### Table of crystals of space group Cmcm with their computed mean nearest-neighbour distance and formation energy

The table below lists 8 crystals of space group Cmcm with their mean nearest-neighbour distance and formation energy. All of these values come from r2SCAN calculations run in the unnamed plane-wave code.

```
crystal  mean nearest-neighbour distance (Å)  formation energy (eV/atom)
SrPdS2O                               2.2405                       -1.15
TiSi2                                 2.4890                       -0.55
MgTi2O5                               1.8859                       -3.28
NbB                                   2.1462                       -0.85
Na9Ga4                                2.8913                       -0.03
Na9Sn4                                3.1200                       -0.24
Ti2V                                  2.6351                        0.11
Ti3Ru                                 2.6423                       -0.40
```

Of all the crystals here, Na9Sn4 has the largest mean nearest-neighbour distance, at 3.1200 Å, and MgTi2O5 has the smallest, at 1.8859 Å. The mean nearest-neighbour distance and the formation energy mostly go up together here. Where the mean nearest-neighbour distance is larger, the formation energy is usually higher too. Not every pair fits. For Na9Sn4 the mean nearest-neighbour distance is 3.1200 Å and for Ti2V it is 2.6351 Å, so Na9Sn4 is ahead there. Its formation energy, however, is lower: -0.24 eV/atom for Na9Sn4, 0.11 eV/atom for Ti2V.